# A computational survey of formation energy, net spin moment per atom, mean nearest-neighbour distance and density in crystals that contain zinc

For 7 crystals that contain zinc, the formation energy, net spin moment per atom, mean nearest-neighbour distance and density were determined by calculation. The method was PBEsol and the code was VASP 6.6.1.

```json
[
  {"crystal": "Mn4ZnO8 (R-3m)", "formation energy (eV/atom)": -1.6384, "net moment per atom (μB)": 0.791, "mean nearest-neighbour distance (Å)": 1.93, "density (g/cm³)": 5.04},
  {"crystal": "Zn4CuO5 (I-4m2)", "formation energy (eV/atom)": -1.2537, "net moment per atom (μB)": 0.096, "mean nearest-neighbour distance (Å)": 1.97, "density (g/cm³)": 5.74},
  {"crystal": "ZnFe3C (Pm-3m)", "formation energy (eV/atom)": -0.0432, "net moment per atom (μB)": 0.814, "mean nearest-neighbour distance (Å)": 2.02, "density (g/cm³)": 7.86},
  {"crystal": "Nd2ZnO4 (I4/mmm)", "formation energy (eV/atom)": -2.7979, "net moment per atom (μB)": 0.857, "mean nearest-neighbour distance (Å)": 2.17, "density (g/cm³)": 7.51},
  {"crystal": "ZnAlFe2Co4 (P4/nmm)", "formation energy (eV/atom)": -0.2060, "net moment per atom (μB)": 1.169, "mean nearest-neighbour distance (Å)": 2.42, "density (g/cm³)": 8.26},
  {"crystal": "Zn2RhRu (Heusler)", "formation energy (eV/atom)": -0.0469, "net moment per atom (μB)": 0.206, "mean nearest-neighbour distance (Å)": 2.58, "density (g/cm³)": 10.50},
  {"crystal": "EuZn2BiP (P3m1)", "formation energy (eV/atom)": -0.4602, "net moment per atom (μB)": 1.396, "mean nearest-neighbour distance (Å)": 2.61, "density (g/cm³)": 7.61}
]
```

Zn2RhRu shows the highest density of the set (10.50 g/cm³). At the other end lies Mn4ZnO8, with 5.04 g/cm³. A higher density is, for the most part, accompanied by a higher formation energy. Comparing Nd2ZnO4 with Mn4ZnO8 illustrates a departure from the trend. With a density of 7.51 g/cm³ against 5.04 g/cm³, Nd2ZnO4 might be expected to follow the pattern, yet its formation energy of -2.7979 eV/atom is lower than the -1.6384 eV/atom found for Mn4ZnO8.